Using PBEsol as implemented in GPAW, the Fermi velocity and density of states near the Fermi level were computed for 10 crystals that contain gold. The table summarizes these values. All structures had first been relaxed using PBE, and these calculations start from the relaxed geometries. Unlike the other columns, the mean atomic mass is not calculated but is fixed by the chemical formula.

| crystal | structure | mean Fermi velocity (×10⁵ m/s) | DOS within 0.2 eV of the Fermi level (states/eV per atom) | mean atomic mass (u) |
|---|---|---|---|---|
| InAuPdPt | Pmm2 | 8.3 | 0.3 | 153.32 |
| Fe2CoAu | P4/mmm | 2.8 | 1.0 | 91.90 |
| MnAuIr2 | Pmm2 | 2.7 | 1.0 | 159.09 |
| MnCo2Au | Pmm2 | 2.4 | 0.9 | 92.44 |
| GaNiCuAu | F-43m | 7.6 | 0.5 | 97.23 |
| CuAuPtSn | F-43m | 8.7 | 0.4 | 143.58 |
| CuAuSn2 | P-3m1 | 11.0 | 0.3 | 124.48 |
| InAuSeS | R3m | 5.4 | 0.5 | 105.71 |
| FeNiAu2 | P4/mmm | 2.1 | 1.3 | 127.12 |
| AuHF2 | P4/mmm | 8.9 | 0.2 | 58.99 |

Crystals with a higher Fermi velocity tend to have a lower density of states near the Fermi level, although the relation is not strict. Not every pair follows this rule. With 2.8 ×10⁵ m/s against 2.4 ×10⁵ m/s, Fe2CoAu has a higher Fermi velocity than MnCo2Au, but its density of states near the Fermi level is higher: 1.0 states/eV per atom compared with 0.9 states/eV per atom. In this set, FeNiAu2 stands at the top in density of states near the Fermi level, with 1.3 states/eV per atom, and AuHF2 at the bottom, with 0.2 states/eV per atom.